# Table of mean nearest-neighbour distance and formation energy for crystals that contain germanium

For each of 9 crystals that contain germanium, the file records the mean nearest-neighbour distance and formation energy as calculated with optB88-vdW using VASP.

| crystal | mean nearest-neighbour distance (Å) | formation energy (eV/atom) |
|---|---|---|
| PdPt3Si3Ge (Pm) | 2.454 | -0.532 |
| PdIrGe2 (Pmc2_1) | 2.501 | -0.382 |
| RuGe (P2_13) | 2.477 | -0.193 |
| GeTe (NiAs type) | 3.047 | -0.072 |
| SiGe3 (P3m1) | 2.461 | 0.029 |
| Si2Ge3Sn3 (Fmm2) | 2.548 | 0.090 |
| Si2Ge7Sn3 (Cm) | 2.529 | 0.094 |
| Ge7Sn3Pb2 (Cm) | 2.617 | 0.162 |
| Ge7Sn3C2 (Cm) | 2.307 | 0.430 |

Sorting by mean nearest-neighbour distance does not bring the values of formation energy into any recognisable order. GeTe has the largest mean nearest-neighbour distance of all entries, at 3.047 Å. At the other end is Ge7Sn3C2, with 2.307 Å. Although their mean nearest-neighbour distance is almost identical, 2.501 Å for PdIrGe2 and 2.529 Å for Si2Ge7Sn3, the two differ markedly in formation energy: -0.382 eV/atom against 0.094 eV/atom.